The table lists the mean nearest-neighbour distance and surface energy of 8 films with (110) faces that contain rhodium, all calculated with PET-OMAD-S in UPET.

```
crystal	crystal structure	film	mean nearest-neighbour distance (Å)	surface energy (J/m²)
PtRh(110)	P4/mmm	7.7 Å	2.66	2.39
VRh8(110)	I4/mmm	11.3 Å	2.58	2.38
RhRe(110)	P4/mmm	9.5 Å	2.60	3.24
TiRh2W(110)	P4/mmm	7.9 Å	2.55	2.52
RhIr(110)	Pmmm	4.4 Å	2.58	2.33
Al2PtRh(110)	P4/mmm	4.4 Å	2.54	1.46
PtRhPb4(110)	Cmme	7.6 Å	2.78	0.66
Rh(110)	fcc	10.7 Å	2.59	2.64
```

At 2.78 Å, the mean nearest-neighbour distance of PtRhPb4(110) is the largest in the table. At the other end stands Al2PtRh(110), whose mean nearest-neighbour distance of 2.54 Å is the smallest. The surface energy does not follow the mean nearest-neighbour distance in any clear way here.